# Tabulated surface energy, density of states near the Fermi level and mean nearest-neighbour distance for films with (001) faces

Here we turn to 21 films with (001) faces. Their surface energy, density of states near the Fermi level and mean nearest-neighbour distance, as listed in the table, come from calculations with r2SCAN performed in the unnamed code.

| crystal | crystal structure | film | surface energy (J/m²) | DOS within 0.2 eV of the Fermi level (states/eV per atom) | mean nearest-neighbour distance (Å) |
|---|---|---|---|---|---|
| Mg2ZnSi2(001) | P2/c | 16.7 Å | 0.766 | 0.10 | 2.560 |
| TiC(001) | rock salt | 17.2 Å | 1.778 | 0.13 | 2.129 |
| Hf2TiC3(001) | I4/mmm | 13.5 Å | 1.705 | 0.13 | 2.191 |
| GaPt(001) | P2_13 | 9.9 Å | 1.146 | 0.32 | 2.549 |
| Cu4Pt(001) | Immm | 19.5 Å | 1.953 | 0.36 | 2.510 |
| Sr2VO4(001) | I4/mmm | 6.3 Å | 0.735 | 0.37 | 2.133 |
| NiSi(001) | Pnma | 14.0 Å | 2.050 | 0.38 | 2.260 |
| AlAu2(001) | I4/mmm | 4.4 Å | 1.188 | 0.40 | 2.746 |
| NbPSe(001) | Immm | 6.2 Å | 1.128 | 0.41 | 2.514 |
| RuO2(001) | rutile | 10.8 Å | 2.003 | 0.42 | 1.898 |
| Al(001) | fcc | 10.0 Å | 1.112 | 0.44 | 2.819 |
| Ba2MoO4(001) | I4/mmm | 13.5 Å | 0.503 | 0.45 | 2.238 |
| TiMo2Si6(001) | C222 | 6.5 Å | 2.194 | 0.49 | 2.506 |
| TiN(001) | rock salt | 8.4 Å | 1.548 | 0.50 | 2.034 |
| InP(001) | rock salt | 8.2 Å | 0.502 | 0.52 | 2.707 |
| Ti2AlO5(001) | Cmcm | 14.5 Å | 1.628 | 0.53 | 1.857 |
| Al2Co(001) | I4/mmm | 12.4 Å | 1.817 | 0.72 | 2.470 |
| IrO2(001) | Pa-3 | 9.7 Å | 2.127 | 0.74 | 1.950 |
| PaC2(001) | I4/mmm | 9.1 Å | 1.648 | 0.74 | 1.674 |
| TiSe(001) | Pnma | 6.3 Å | 0.847 | 0.79 | 2.554 |
| AlCo(001) | P2_13 | 6.9 Å | 2.473 | 1.04 | 2.293 |

Of the crystals listed, AlCo(001) has the highest density of states near the Fermi level, at 1.04 states/eV per atom, and Mg2ZnSi2(001) the lowest, at 0.10 states/eV per atom. No clear relation between mean nearest-neighbour distance and density of states near the Fermi level emerges from this table. Similar as they are in mean nearest-neighbour distance (2.560 Å for Mg2ZnSi2(001), 2.554 Å for TiSe(001)), these two crystals are far apart in density of states near the Fermi level (0.10 states/eV per atom and 0.79 states/eV per atom).